**Change in volume per atom and distance to the site's neighbours across point defects in crystals that contain antimony**

Below are calculated values of the change in volume per atom and distance to the site's neighbours for 9 point defects in crystals that contain antimony. The method throughout was PBEsol, run in VASP.

| crystal | crystal structure | defect | change in volume (%) | mean distance to neighbours (Å) |
|---|---|---|---|---|
| Cs2AgSbCl6 | Fm-3m | Te-doped, cell of 30 atoms | 0.65 | 2.7351 |
| Al2Ga3InSb6 | P3m1 | 25% Hg | 0.79 | 2.7670 |
| Al3GaSbAs2P | Pm | Zn-doped, cell of 32 atoms | -0.47 | 2.4798 |
| Cs3Sb2Cl9 | P321 | Bi-doped, cell of 28 atoms | 0.95 | 2.6958 |
| HfNi2Sb | P6_3/mmc | 25% Nb | -1.07 | 2.8683 |
| Sb | R-3m | 6.25% Pb, −1% biaxial strain in the (0001) plane | 0.47 | 3.1281 |
| NaBeSb | P6_3/mmc | Ga-doped, −1.6% biaxial strain in the (0001) plane, cell of 24 atoms | 1.41 | 2.5109 |
| In3SbAsP | Imm2 | Si-doped, cell of 30 atoms | -2.12 | 2.5595 |
| GaSb | zinc blende | 6.25% Cd | 0.45 | 2.7362 |

Distance to the site's neighbours runs from 2.4798 Å for Zn-doped Al3GaSbAs2P up to 3.1281 Å for Sb with 6.25% Pb. In this table there is no clear relation between distance to the site's neighbours and change in volume per atom.